Computed outward shift of the neighbours and maximum shift of a host atom for a set of point defects in crystals that contain silicon

This table contains 7 point defects in crystals that contain silicon. Their outward shift of the neighbours and maximum shift of a host atom were not taken from experiment but calculated with PET-OMAD-S in UPET.

```
crystal      crystal structure                                                             defect  mean outward shift of neighbours (Å)  max. shift of a host atom (Å)
HfSi                      Pnma                                Si-on-Hf antisite, cell of 32 atoms                                -0.029                            0.1
TiTa2Si4Ge2                 C2  Ti-on-Si antisite (next to 5 Si, 2 Ta and 3 Ti), cell of 27 atoms                                 0.037                            0.1
Li2MgSi                  P-43m  Si-on-Mg antisite (next to 8 Li, 2 Mg and 4 Si), cell of 32 atoms                                -0.057                            0.1
TiIrSi2                 P2_1/m                  Ti-on-Si antisite (6-fold site), cell of 32 atoms                                 0.084                            0.1
Si2GeSn                   P3m1        Sn-on-Si antisite (next to 3 Ge and 1 Si), cell of 32 atoms                                 0.150                            0.2
BaSc4Si3                P4/mmm                         Si vacancy (5-fold site), cell of 31 atoms                                 0.070                            0.2
Si2GeC                    P3m1                                 Si-on-C antisite, cell of 36 atoms                                 0.293                            0.3
```

In general, a larger outward shift of the neighbours goes with a larger maximum shift of a host atom in this table, although the relation does not hold for every pair. An exception to this tendency is the Ti-on-Si antisite in TiIrSi2: its outward shift of the neighbours is larger than that of the Si vacancy in BaSc4Si3 (0.084 Å against 0.070 Å), yet its maximum shift of a host atom is smaller (0.1 Å against 0.2 Å). A mean outward shift of the neighbours of 0.160 Å is obtained for the 3 crystals that contain germanium, compared with 0.017 Å for the others.